Each of the 9 crystals of space group Pm-3m that contain nitrogen in the table was calculated with PET-MAD-S 1.6 in UPET, and the rows give the resulting lattice parameter a and elastic constant C44.

| crystal | a (Å) | C44 (GPa) |
|---|---|---|
| Sr3BiN | 5.221 | 36.58 |
| YSc3N | 4.630 | 52.98 |
| InBi3N4 | 5.005 | 69.64 |
| Y3InN4 | 4.849 | 115.14 |
| Zr4C3N | 4.686 | 143.08 |
| Hf4C3N | 4.612 | 152.42 |
| Ti4C3N | 4.316 | 167.09 |
| Sc3ZrN4 | 4.511 | 167.89 |
| Al3InN4 | 4.238 | 241.82 |

No crystal here exceeds Al3InN4 in elastic constant C44, which reaches 241.82 GPa, and none falls below Sr3BiN, which comes to 36.58 GPa. As a rule, where the elastic constant C44 is higher, the lattice parameter a is smaller. Compare Y3InN4 with YSc3N: although Y3InN4 has the higher elastic constant C44, 115.14 GPa as opposed to 52.98 GPa, its lattice parameter a (4.849 Å) is larger than that of YSc3N (4.630 Å). The series Ti4C3N 167.09 GPa, Zr4C3N 143.08 GPa, Hf4C3N 152.42 GPa shows no steady trend in elastic constant C44 as the changing element descends its group.